Below are the volume per atom and band gap of 10 crystals that contain lithium. We calculated them with r2SCAN, using the unnamed plane-wave code. One column is different: the mean atomic mass is taken from the formula, not from the calculations.

```
crystal              mean atomic mass (u)  volume per atom (Å³)  band gap (eV)
LiNi2Ge (Heusler)                      49                11.076           0.00
LiIn2Ag (P4/mmm)                       86                19.960           0.00
LiPt2 (cubic Laves)                   132                16.744           0.00
Li7Pb2 (Cmmm)                          51                18.494           0.00
LiInO (P-42m)                          46                16.449           0.00
LiTe2O6 (Fd-3m)                        40                15.412           0.00
LiSbSe2 (Pmmn)                         72                23.368           0.38
LiCuS (P4/nmm)                         34                14.384           1.62
LiBiS2 (R-3m)                          70                21.528           1.77
LiCrO2 (C2/m)                          23                 8.675           2.64
```

Here mean atomic mass and volume per atom mostly rise together. A higher mean atomic mass usually comes with a larger volume per atom. Compare LiPt2 and LiBiS2. LiPt2 has the higher mean atomic mass, 132 u against 70 u. But its volume per atom, 16.744 Å³, is smaller than the 21.528 Å³ of LiBiS2.